## Calculated lattice parameter a, band gap and density of crystals with the fluorite structure

Table contents: lattice parameter a, band gap and density of 10 crystals with the fluorite structure, from LAK calculations performed with VASP 6.6.1. Mean atomic mass is determined by the formula and was not computed.

| crystal | a (Å) | band gap (eV) | mean atomic mass (u) | density (g/cm³) |
|---|---|---|---|---|
| HfO2 | 5.0720 | 4.5 | 70 | 10.72 |
| NiCu2 | 5.5371 | 0.0 | 62 | 7.27 |
| ZrO2 | 5.1367 | 3.9 | 41 | 6.04 |
| RuSi2 | 5.6704 | 0.0 | 52 | 5.73 |
| CoSi2 | 5.3442 | 0.0 | 38 | 5.01 |
| BaF2 | 6.2201 | 6.9 | 58 | 4.84 |
| CaBr2 | 7.1697 | 4.4 | 67 | 3.60 |
| CaF2 | 5.4382 | 7.7 | 26 | 3.22 |
| SrCl2 | 7.0113 | 5.9 | 53 | 3.05 |
| CaSi2 | 6.6618 | 0.0 | 32 | 2.16 |

The data show a general trend of density falling with increasing lattice parameter a. Compared with CoSi2, NiCu2 has a larger lattice parameter a (5.5371 Å against 5.3442 Å), while its density is higher (7.27 g/cm³ against 5.01 g/cm³).